# Table of longitudinal speed of sound, maximum zone-centre phonon frequency without LO shift and transverse speed of sound for crystals of space group Cm

The following table holds calculated longitudinal speed of sound, maximum zone-centre phonon frequency without LO shift and transverse speed of sound for 14 crystals of space group Cm. The calculations used PBE and were run in the unnamed code. Mean atomic masses are given by the formula of each crystal and are not calculated results.

| crystal | longitudinal speed of sound (km/s) | max. phonon at Γ, no LO shift (cm⁻¹) | mean atomic mass (u) | transverse speed of sound (km/s) |
|---|---|---|---|---|
| CdPb4Te2Se3 | 2.789 | 136 | 143 | 1.31 |
| GePb4Te2Se3 | 2.478 | 173 | 139 | 1.19 |
| Zn3PbTe2SeS | 3.089 | 278 | 96 | 1.54 |
| GaIn2P3 | 5.006 | 340 | 65 | 2.83 |
| Al6SbAs3P2 | 5.960 | 397 | 48 | 3.39 |
| W2MoN3 | 6.493 | 507 | 84 | 3.43 |
| Mg2ZnCdO4 | 5.898 | 521 | 36 | 2.81 |
| YGaIn2N4 | 5.535 | 605 | 56 | 2.75 |
| ScAlIn2N4 | 6.460 | 630 | 45 | 3.34 |
| YAlIn2N4 | 5.923 | 640 | 50 | 2.98 |
| ScAlGa4N6 | 7.466 | 659 | 36 | 4.10 |
| GaAlN2 | 8.470 | 691 | 31 | 4.91 |
| YAlGa4N6 | 7.048 | 704 | 40 | 3.83 |
| Y2HfGeO7 | 5.625 | 863 | 49 | 2.77 |

Of the crystals in the table, GaAlN2 has the highest transverse speed of sound, 4.91 km/s, and GePb4Te2Se3 the lowest transverse speed of sound, 1.19 km/s. A higher longitudinal speed of sound is, for the most part, accompanied by a higher transverse speed of sound.

Y2HfGeO7 and GaIn2P3 go against this tendency: Y2HfGeO7 has the higher longitudinal speed of sound of the two (5.625 km/s against 5.006 km/s), yet its transverse speed of sound, 2.77 km/s, is lower than that of GaIn2P3, 2.83 km/s. Averaged over the 3 crystals that contain selenium, the transverse speed of sound is 1.35 km/s. Over the remaining crystals it is 3.38 km/s. Not all of the crystals considered here are known to be obtainable, since calculations of this kind cannot decide the question, and some exist only on paper.